**Band gap, formation energy and effective electron mass in a set of crystals of space group Fm-3m**

All values in the table are calculated results: the band gap, formation energy and effective electron mass of 11 crystals of space group Fm-3m, obtained with r2SCAN in VASP.

| crystal | band gap (eV) | formation energy (eV/atom) | electron mass (mₑ) |
|---|---|---|---|
| Cs2GeH6 | 1.95 | −0.126 | 0.4 |
| Tl2TeI6 | 1.42 | −0.551 | 0.3 |
| Sr2MgTeO6 | 3.39 | −2.607 | 0.4 |
| LuYF6 | 6.93 | −4.369 | 0.6 |
| K2PdF6 | 2.63 | −2.336 | 2.0 |
| LaAl2BiO6 | 2.70 | −2.969 | 0.3 |
| SrCaSn2O6 | 2.35 | −2.420 | 0.2 |
| BaCaZr2O6 | 3.79 | −3.546 | 0.5 |
| Sr3WO6 | 3.23 | −2.874 | 0.8 |
| Na3YF6 | 6.14 | −3.392 | 0.6 |
| Mg2ZrSnO6 | 1.61 | −2.251 | 0.3 |

Of all the crystals in the table, Cs2GeH6 has the highest formation energy (−0.126 eV/atom) and LuYF6 the lowest (−4.369 eV/atom). In general, the formation energy goes down as the band gap goes up, although not in every case.

One case that goes against this is Sr2MgTeO6 compared with LaAl2BiO6. With a band gap of 3.39 eV against 2.70 eV, Sr2MgTeO6 has the larger band gap, but its formation energy of −2.607 eV/atom is higher than the −2.969 eV/atom of LaAl2BiO6. For the 3 crystals in the table that contain fluorine, the mean formation energy comes to −3.366 eV/atom. For all the others it is −2.168 eV/atom.